## Formation energy and mean nearest-neighbour distance in crystals that contain gallium

This table covers 16 crystals that contain gallium. For each, it gives the formation energy and mean nearest-neighbour distance. We calculated them with PET-MAD-S 1.6 in UPET.

| crystal | structure | formation energy (eV/atom) | mean nearest-neighbour distance (Å) |
|---|---|---|---|
| Y2GaBN4 | Pm | -1.168 | 1.804 |
| Sc2AlGa3N6 | P3m1 | -1.065 | 2.121 |
| YAlGaN3 | Imm2 | -1.038 | 2.084 |
| AlGaAg2S4 | Ama2 | -0.691 | 2.308 |
| YGaIn2N4 | P3m1 | -0.576 | 2.096 |
| TiGa3 | I4/mmm | -0.393 | 2.669 |
| GaIn3P4 | Cm | -0.393 | 2.462 |
| Ga8Sb2As3P3 | Pm | -0.379 | 2.423 |
| Ti3Ga4Mo3 | Amm2 | -0.355 | 2.519 |
| Ga6SbPSe4 | C2/m | -0.291 | 2.628 |
| Al3GaSb4 | P-43m | -0.251 | 2.673 |
| GaIn5Sb6 | Cm | -0.232 | 2.757 |
| GaIn2As2N | I-4m2 | -0.182 | 2.343 |
| Ga6SbPTe4 | C2/m | -0.150 | 2.739 |
| Al2GaAuSb4 | Cm | -0.105 | 2.664 |
| GaHg | P2_13 | 0.194 | 2.914 |

The formation energy tends to follow the mean nearest-neighbour distance. When the mean nearest-neighbour distance is larger, the formation energy is mostly higher. TiGa3 and GaIn2As2N break the pattern. The mean nearest-neighbour distance is 2.669 Å for TiGa3 and 2.343 Å for GaIn2As2N. The formation energy is -0.393 eV/atom for TiGa3 and -0.182 eV/atom for GaIn2As2N, so that of TiGa3 is lower. The smallest mean nearest-neighbour distance belongs to Y2GaBN4 (1.804 Å). The largest belongs to GaHg (2.914 Å).